Fermi velocity and density of states near the Fermi level of crystals of two elements

The following table gives Fermi velocity and density of states near the Fermi level for 9 crystals of two elements, as calculated by VASP 6.6.1 at the optB88-vdW level. The calculations use structures previously relaxed with PBE. Unlike the other columns, mean atomic mass does not come from the calculations but from the formula.

| crystal | structure | mean atomic mass (u) | mean Fermi velocity (×10⁵ m/s) | DOS within 0.2 eV of the Fermi level (states/eV per atom) |
|---|---|---|---|---|
| AlAg | C2/m | 67.43 | 9.55 | 0.37 |
| IrRu | R-3m | 146.64 | 6.76 | 0.95 |
| TaNb | Cmme | 136.93 | 4.40 | 1.46 |
| AuPt | P4/mmm | 196.03 | 4.88 | 0.80 |
| TaB2 | P6/mmm | 67.52 | 8.68 | 0.33 |
| Al2Cu | CdI2 type | 39.17 | 10.49 | 0.23 |
| SiSn | NiAs type | 73.40 | 9.30 | 0.53 |
| Ge3C | P3m1 | 57.48 | 4.28 | 0.21 |
| ZrN | rock salt | 52.62 | 10.00 | 0.34 |

In most cases, the higher the mean atomic mass, the higher the density of states near the Fermi level. AuPt departs from the tendency relative to TaNb: mean atomic mass 196.03 u against 136.93 u, density of states near the Fermi level 0.80 states/eV per atom against 1.46 states/eV per atom. Its density of states near the Fermi level is thus lower although its mean atomic mass is higher. The highest density of states near the Fermi level in the table is that of TaNb (1.46 states/eV per atom), the lowest that of Ge3C (0.21 states/eV per atom).